What follows is a table of electron affinity and mean nearest-neighbour distance for 6 sheets that contain lead, computed with rVV10 in the unnamed code.

<table>
<tr><th>crystal</th><th>form</th><th>electron affinity (eV)</th><th>mean nearest-neighbour distance (Å)</th></tr>
<tr><td>PbSeO3</td><td>2 layers</td><td>2.983</td><td>1.8720</td></tr>
<tr><td>SnPbO2</td><td>2 layers</td><td>3.117</td><td>2.2669</td></tr>
<tr><td>PbO</td><td>3 layers</td><td>2.834</td><td>2.3615</td></tr>
<tr><td>PbAs2Te2Se2</td><td>single layer</td><td>4.601</td><td>2.9094</td></tr>
<tr><td>GePbI2Br2</td><td>single layer</td><td>4.437</td><td>2.9886</td></tr>
<tr><td>PbBr2</td><td>5 layers</td><td>4.569</td><td>3.0829</td></tr>
</table>

PbAs2Te2Se2 has the largest electron affinity here (4.601 eV), and PbO the smallest (2.834 eV). Crystals with a larger mean nearest-neighbour distance mostly have a larger electron affinity as well, though not in every case. Compare PbO with PbSeO3: PbO has the larger mean nearest-neighbour distance, 2.3615 Å against 1.8720 Å, while its electron affinity of 2.834 eV is smaller than the 2.983 eV of PbSeO3. If you take the 3 crystals that contain oxygen, their electron affinity averages 2.978 eV, while the rest come to 4.536 eV.